# Crystals of space group R3m compared by elastic constant C13, elastic constant C12, elastic constant C33 and maximum zone-centre phonon frequency without LO shift

The table below lists the elastic constant C13, elastic constant C12, elastic constant C33 and maximum zone-centre phonon frequency without LO shift of 14 crystals of space group R3m, calculated with PET-OMAD-S in UPET 0.3.1.

| crystal | C13 (GPa) | C12 (GPa) | C33 (GPa) | max. phonon at Γ, no LO shift (cm⁻¹) |
|---|---|---|---|---|
| InSbSe3 | 47.4 | 64.29 | 66 | 193 |
| Sn2Pb5Se2S5 | 44.8 | 29.05 | 68 | 218 |
| ZrAgTeSe | 54.3 | 41.41 | 88 | 232 |
| Ga3In2Sb5 | 25.4 | 28.44 | 88 | 209 |
| Cd2SnPb2S5 | 51.2 | 43.14 | 90 | 238 |
| GeSnPb3C3 | 59.6 | 47.71 | 91 | 591 |
| Si5Sn3 | 35.9 | 43.13 | 120 | 457 |
| Ga7SbAs6 | 29.4 | 34.98 | 124 | 263 |
| Si5GeC4 | 15.3 | 111.05 | 145 | 867 |
| Li4HgRh2Si | 48.7 | 70.40 | 154 | 454 |
| Si9Sn | 44.5 | 51.25 | 155 | 490 |
| TiAl2Cu | 53.1 | 96.52 | 240 | 324 |
| Si3GeSnC3 | 81.9 | 79.51 | 301 | 810 |
| HfMoC | 116.1 | 129.91 | 315 | 697 |

At 867 cm⁻¹, the maximum zone-centre phonon frequency without LO shift of Si5GeC4 is the highest listed, whereas that of InSbSe3, at 193 cm⁻¹, is the lowest. On the whole, the maximum zone-centre phonon frequency without LO shift follows the elastic constant C33. Where the elastic constant C33 is higher, the maximum zone-centre phonon frequency without LO shift is usually higher too. Not every pair follows it, however. For TiAl2Cu the elastic constant C33 is 240 GPa and for GeSnPb3C3 it is 91 GPa, so TiAl2Cu has the higher elastic constant C33, but its maximum zone-centre phonon frequency without LO shift of 324 cm⁻¹ is lower than the 591 cm⁻¹ found for GeSnPb3C3. Another departure from the trend appears with Si9Sn and Si5GeC4. Although the elastic constant C33 of Si9Sn is higher (155 GPa compared with 145 GPa for Si5GeC4), its maximum zone-centre phonon frequency without LO shift (490 cm⁻¹) is lower than that of Si5GeC4 (867 cm⁻¹). A mean maximum zone-centre phonon frequency without LO shift of 741 cm⁻¹ is found for the 4 crystals that contain carbon, compared with 308 cm⁻¹ for all other entries. The crystals Cd2SnPb2S5 and GeSnPb3C3 have nearly the same elastic constant C33, 90 GPa and 91 GPa, but their maximum zone-centre phonon frequency without LO shift differs clearly, at 238 cm⁻¹ and 591 cm⁻¹.